Using MACE 0.3.16 with MACE-MPA-0, we calculated the mean nearest-neighbour distance and density of 12 crystals that contain protactinium. The table summarizes the values.

```
crystal,structure,mean nearest-neighbour distance (Å),density (g/cm³)
PaO2,fluorite,2.372,10.627
PaN,rock salt,2.479,13.351
PaN,NiAs type,2.497,13.111
PaS2,fluorite,2.824,7.071
PaN,wurtzite,2.222,10.781
Pa3Sb4,I-43d,3.115,10.375
PaBa2NdO6,Fm-3m,2.399,6.715
PaSO,half-Heusler,2.618,8.384
PaC2,I4/mmm,1.692,10.685
PaBa2YO6,Fm-3m,2.380,6.558
PaBaO3,cubic perovskite,2.427,7.680
PaSb2,P4/nmm,3.115,9.620
```

Knowing the mean nearest-neighbour distance of a crystal in this table says little about its density. PaO2 and PaBa2YO6 have nearly the same mean nearest-neighbour distance (2.372 Å and 2.380 Å), yet their values of density differ clearly: 10.627 g/cm³ and 6.558 g/cm³.